Listed here are 12 crystals of space group I-4m2 that contain arsenic with their band gap and lattice parameter a. All values were calculated with r2SCAN+D3(BJ) in GPAW 26.7.0.

| crystal | band gap (eV) | a (Å) |
|---|---|---|
| In3As2P | 0.46 | 4.25 |
| Ga3SbAs2 | 0.59 | 4.10 |
| Al2BAs2P | 1.09 | 3.71 |
| B3AsP2 | 1.24 | 3.25 |
| Al2GaSbAs2 | 1.41 | 4.12 |
| Ga3As2P | 1.47 | 3.95 |
| AlGa2As3 | 1.47 | 4.01 |
| Al3SbAs2 | 1.50 | 4.12 |
| Al2InAs2P | 1.70 | 4.04 |
| Al2GaAs2P | 1.74 | 3.96 |
| AlGa2As2P | 1.80 | 3.95 |
| Al3As2P | 1.80 | 3.96 |

No clear connection between band gap and lattice parameter a appears in these data. Replacing one element by the next heavier member of its group does not move the lattice parameter a consistently one way: Al3As2P 3.96 Å, Ga3As2P 3.95 Å, In3As2P 4.25 Å. At 4.25 Å, the lattice parameter a of In3As2P is the largest in the table, while B3AsP2 has the smallest, 3.25 Å.